# Gap between filled and empty levels and maximum atomic spin moment across point defects in crystals that contain selenium

Below are 13 point defects in crystals that contain selenium. For each, gap between filled and empty levels and maximum atomic spin moment were computed with PBE0 in VASP. All crystal structures had been relaxed with r2SCAN before these calculations.

| crystal | crystal structure | defect | gap between filled and empty levels (eV) | max. spin moment of an atom (μB) |
|---|---|---|---|---|
| Tl3AsSe3 | R3m | Se-on-As antisite, cell of 28 atoms | 1.10 | 0.12 |
| Mg5Te3Se2 | C2/m | Mg vacancy (site 3 of 3), cell of 39 atoms | 0.95 | 0.17 |
| Mg4CdSe5 | R3m | Mg vacancy (site 3 of 4), cell of 29 atoms | 0.63 | 0.30 |
| Na3AsSe3 | R3c | Ge-doped, cell of 28 atoms | 1.94 | 0.22 |
| CrAgSe2 | R3m | Rb-doped, cell of 28 atoms | 1.48 | 3.29 |
| Cr2CdSe4 | spinel | Ti-doped, cell of 28 atoms | 1.82 | 3.25 |
| Ga2Se3 | Cc | 8.33% Ge | 1.19 | 0.16 |
| MgHgSe2 | P3m1 | 5.56% Sb | 1.24 | 0.28 |
| ThSeO | P4/nmm | As-doped, cell of 24 atoms | 1.13 | 0.31 |
| Cd8SeS7 | Cmmm | Cd vacancy (site 4 of 4), cell of 31 atoms | 0.00 | 0.18 |
| Sc2MnSe4 | spinel | Sc vacancy, cell of 27 atoms | 0.00 | 4.44 |
| Hg3Te2Se | I-4m2 | As-doped, cell of 30 atoms | 0.63 | 0.17 |
| Cd3TeSe2 | Cmc2_1 | Sb-doped, cell of 36 atoms | 1.04 | 0.24 |

The maximum atomic spin moment ranges from 0.12 μB for the Se-on-As antisite in Tl3AsSe3 to 4.44 μB for the Sc vacancy in Sc2MnSe4. The maximum atomic spin moment does not follow the gap between filled and empty levels in any clear way.